Band gaps in a set of crystals that contain magnesium

This table holds calculated band gaps for 8 crystals that contain magnesium. The method was DD-RSH-CAM, run in VASP. Before these calculations, each crystal structure had been relaxed with r2SCAN. Unlike the other values, the mean atomic mass is simply worked out from the formula.

| crystal | structure | mean atomic mass (u) | band gap (eV) |
|---|---|---|---|
| BaMg2Sb2 | P-3m1 | 85.9 | 1.335 |
| Mg2AlCuTe4 | I-42m | 81.2 | 2.876 |
| Mg2SbN3 | Cmc2_1 | 35.4 | 3.299 |
| MgGa2O4 | spinel | 32.5 | 6.736 |
| MgGa2O4 | R3m | 32.5 | 6.123 |
| MgGeO3 | R-3 | 29.0 | 7.899 |
| MgAlGaO4 | Cm | 26.4 | 7.175 |
| Ca2MgO3 | P-3m1 | 25.4 | 7.587 |

Of all the crystals here, MgGeO3 has the largest band gap: 7.899 eV. At the other end sits BaMg2Sb2, with 1.335 eV. Here band gap and mean atomic mass mostly move in opposite directions. A larger band gap usually comes with a lower mean atomic mass. Compare MgGeO3 and MgAlGaO4. MgGeO3 has the larger band gap, 7.899 eV against 7.175 eV. But its mean atomic mass, 29.0 u, is higher than the 26.4 u of MgAlGaO4. 5 crystals in the table contain oxygen. Their mean band gap is 7.104 eV. The rest average 2.503 eV.